Ionisation energy, electron affinity and minimum direct gap across films with (010) faces

Let's look at 10 films with (010) faces. We use SIESTA with AM05 to calculate their ionisation energy, electron affinity and minimum direct gap, and the table sums them up. Before these calculations, we relax the crystal structures with a different method, PBEsol.

```
crystal          crystal structure             film  ionisation energy (eV)  electron affinity (eV)  minimum direct gap (eV)
ZrO2(010)                     Pnma            5.1 Å                    5.57                   2.012                    3.733
SrCaCd4Sb4(010)               C2/m            7.0 Å                    3.86                   3.323                    0.535
YTaO4(010)                    P2/c           16.3 Å                    7.38                   3.332                    4.177
SiSn(010)                       Cm  8.4 Å, H-capped                    4.41                   3.367                    1.044
BaAg2SnSe4(010)               I222            7.4 Å                    5.19                   3.718                    1.473
In3SbP2(010)                  Imm2           12.9 Å                    4.47                   3.849                    0.621
TaNbO5(010)                     Cm            9.6 Å                    5.89                   3.937                    1.996
VTlO3(010)                    Pbcm           21.9 Å                    6.71                   4.047                    2.675
TiPdSi2(010)                Pmc2_1            4.8 Å                    4.55                   4.367                    0.208
HfSnS4(010)                     Pc            6.3 Å                    6.04                   5.281                    0.866
```

Of all these crystals, TiPdSi2(010) shows the smallest minimum direct gap at 0.208 eV, while YTaO4(010) reaches 4.177 eV, the largest minimum direct gap here. When the minimum direct gap goes up, the ionisation energy mostly goes up with it.

ZrO2(010) breaks this: its minimum direct gap is 3.733 eV against 0.866 eV for HfSnS4(010), so it has the larger minimum direct gap, yet its ionisation energy of 5.57 eV is lower than the 6.04 eV of HfSnS4(010). The 4 crystals that contain oxygen have a mean minimum direct gap of 3.145 eV, and the others have one of 0.791 eV.